Using PBE as implemented in VASP, we obtain the distance to the site's neighbours and change in volume per atom of 9 point defects in crystals that contain phosphorus, shown in the table.

| crystal | crystal structure | defect | mean distance to neighbours (Å) | change in volume (%) |
|---|---|---|---|---|
| InP | wurtzite | 25% Ge | 2.71 | 3.247 |
| In4As3P | P-42m | 8.33% S, +1.6% biaxial strain in the (001) plane | 2.71 | 0.226 |
| AlIn7As6P2 | Pm | 16.7% Ge | 2.68 | 0.056 |
| GaInAsP | C222 | Sn-doped, −2.4% biaxial strain in the (110) plane, cell of 32 atoms | 2.62 | 1.709 |
| Al3GaP4 | P-43m | Ge-doped, cell of 32 atoms | 2.42 | 0.131 |
| In2PN | P3m1 | C-doped, cell of 36 atoms | 2.25 | -0.190 |
| AlGa2PN2 | Cm | 16.7% Zn | 2.17 | 0.022 |
| Ga6SbAs2P3 | P3m1 | C-doped, cell of 36 atoms | 2.05 | -4.052 |
| GaP | wurtzite | C-doped, cell of 36 atoms | 2.04 | -2.777 |

A larger distance to the site's neighbours largely goes together with a larger change in volume per atom, though not for every pair of crystals. Compared with Sn-doped GaInAsP, In4As3P with 8.33% S has a larger distance to the site's neighbours (2.71 Å against 2.62 Å) but a smaller change in volume per atom (0.226 % against 1.709 %), contrary to the trend. The mean change in volume per atom is 1.010 % among the 5 crystals that contain indium and -1.669 % among the others.